We calculated the density, formation energy and volume per atom of 11 crystals that contain platinum with PBE+D3(BJ), using VASP, and collected the results in this table. No calculation is needed for the mean atomic mass, since the formula fixes it.

<table>
<tr><th>crystal</th><th>structure</th><th>mean atomic mass (u)</th><th>density (g/cm³)</th><th>formation energy (eV/atom)</th><th>volume per atom (Å³)</th></tr>
<tr><td>PtO2</td><td>CdI2 type</td><td>75.7</td><td>10.610</td><td>−0.4624</td><td>11.85</td></tr>
<tr><td>NiPtTe2</td><td>R3m</td><td>127.2</td><td>10.213</td><td>−0.2316</td><td>20.69</td></tr>
<tr><td>HfPtSnSe6</td><td>P3m1</td><td>107.3</td><td>7.641</td><td>−0.6837</td><td>23.33</td></tr>
<tr><td>Zr2Pt3Se8S2</td><td>P-3m1</td><td>97.6</td><td>7.548</td><td>−0.8202</td><td>21.46</td></tr>
<tr><td>TiPtSe4</td><td>C2/m</td><td>93.1</td><td>7.439</td><td>−0.6511</td><td>20.79</td></tr>
<tr><td>TiPtSe4</td><td>P2/m</td><td>93.1</td><td>7.468</td><td>−0.6555</td><td>20.71</td></tr>
<tr><td>HfPtTe2Se2</td><td>Pm</td><td>131.1</td><td>8.922</td><td>−0.6456</td><td>24.40</td></tr>
<tr><td>Ti2Pt3Se8S2</td><td>P-3m1</td><td>91.8</td><td>7.546</td><td>−0.6972</td><td>20.20</td></tr>
<tr><td>PtWTeS3</td><td>P3m1</td><td>100.5</td><td>8.511</td><td>−0.1419</td><td>19.60</td></tr>
<tr><td>Hf2Pt3Se10</td><td>P-3m1</td><td>115.5</td><td>8.805</td><td>−0.7576</td><td>21.78</td></tr>
<tr><td>CdPtSb3</td><td>I4mm</td><td>134.6</td><td>9.794</td><td>0.0373</td><td>22.81</td></tr>
</table>

In most cases, the crystals with a larger volume per atom also show a higher mean atomic mass. Zr2Pt3Se8S2 and NiPtTe2 go against the trend. With 21.46 Å³ against 20.69 Å³, Zr2Pt3Se8S2 has the larger volume per atom, yet its mean atomic mass of 97.6 u is lower than the 127.2 u of NiPtTe2.

The volume per atom ranges from 11.85 Å³ for PtO2 up to 24.40 Å³ for HfPtTe2Se2. NiPtTe2 and TiPtSe4 (C2/m) nearly match in volume per atom (20.69 Å³ and 20.79 Å³), while their values of mean atomic mass, 127.2 u and 93.1 u, are clearly apart. For the 3 crystals that contain hafnium, the mean volume per atom comes to 23.17 Å³. The remaining crystals average 19.76 Å³.